Calculations with PET-OMat-S in UPET 0.3.1 were carried out for 12 crystals that contain nitrogen. The table lists the resulting elastic constant C44, elastic constant C33, formation energy and longitudinal speed of sound.

| crystal | structure | C44 (GPa) | C33 (GPa) | formation energy (eV/atom) | longitudinal speed of sound (km/s) |
|---|---|---|---|---|---|
| Ti4CN3 | I4/mmm | 165.79 | 495 | −1.5796 | 9.760 |
| Zr2HfCN2 | P3m1 | 158.46 | 396 | −1.5666 | 6.870 |
| Hf5NbCN5 | P3m1 | 175.36 | 405 | −1.5564 | 5.958 |
| Hf2CrN3 | I4/mmm | 96.14 | 410 | −1.3680 | 6.012 |
| Ti4CrN3 | P6_3/mmc | 74.90 | 416 | −1.2940 | 7.957 |
| TiCrMoN3 | P3m1 | 112.63 | 349 | −0.7997 | 7.337 |
| Sc2Ga3InN6 | P31m | 51.85 | 245 | −0.7501 | 6.605 |
| HfWCN | R3m | 180.04 | 466 | −0.7105 | 5.878 |
| ScAlIn2N4 | R3m | 95.81 | 387 | −0.5815 | 7.096 |
| Nb2Cr2CN | P4mm | 109.52 | 458 | −0.4944 | 7.578 |
| Ta2W4CN5 | P3m1 | 257.68 | 764 | −0.4245 | 6.456 |
| Nb2Ru3N5 | R-3m | 60.05 | 318 | 0.0413 | 6.431 |

As a rule, where the elastic constant C44 was higher, the elastic constant C33 was higher too. Against the tendency, TiCrMoN3 shows a higher elastic constant C44 than Ti4CrN3 (112.63 GPa vs. 74.90 GPa), while its elastic constant C33 is lower (349 GPa vs. 416 GPa). The elastic constant C33 was highest for Ta2W4CN5 (764 GPa) and lowest for Sc2Ga3InN6 (245 GPa). Calculations of this kind did not show whether all of these crystals could be synthesised, and some were known only as hypothetical structures.